Mean nearest-neighbour distance, band gap and density of crystals of space group R-3m that contain phosphorus

The entries in the table are the mean nearest-neighbour distance, band gap and density of 6 crystals of space group R-3m that contain phosphorus, computed with r2SCAN+D3(BJ) in GPAW. The mean atomic mass is simply obtained from the formula, whereas the other values come from the calculations.

| crystal | mean nearest-neighbour distance (Å) | band gap (eV) | density (g/cm³) | mean atomic mass (u) |
|---|---|---|---|---|
| Ba2P | 3.18 | 0.00 | 3.364 | 102 |
| SnP | 2.53 | 0.00 | 4.655 | 75 |
| GeP | 2.34 | 0.00 | 3.956 | 52 |
| GaP | 2.29 | 1.01 | 4.106 | 50 |
| SiP | 2.26 | 0.67 | 2.415 | 30 |
| Li9PN2 | 1.99 | 1.35 | 1.254 | 10 |

If the crystals are compared in pairs, the one with the larger mean nearest-neighbour distance mostly has the smaller band gap. GaP and SiP go against this trend. GaP has the larger mean nearest-neighbour distance of the two (2.29 Å against 2.26 Å), yet its band gap, 1.01 eV, is larger than that of SiP, 0.67 eV.